The following table gives the mean nearest-neighbour distance and longitudinal speed of sound for 7 crystals of space group I-4m2 that contain selenium. These values come from PET-OMAD-S calculations carried out in UPET. The column of mean atomic mass is determined by the formula, not by the calculations.

```
crystal    mean nearest-neighbour distance (Å)  mean atomic mass (u)  longitudinal speed of sound (km/s)
Mg5Se4S                                   2.54                    47                                4.61
Ga2CuPSe2                                 2.36                    65                                4.75
Cd7Se2S5                                  2.54                    79                                3.91
Zn2HgSe2S                                 2.43                    87                                3.88
Cd5Se4S                                   2.60                    91                                3.63
MgHg2SeS2                                 2.52                    95                                3.47
Cd5TeSe4                                  2.66                   101                                3.46
```

Where the mean atomic mass is higher, the longitudinal speed of sound is usually lower. Ga2CuPSe2 departs from this trend. Its mean atomic mass is higher than that of Mg5Se4S (65 u against 47 u), yet its longitudinal speed of sound is higher (4.75 km/s against 4.61 km/s).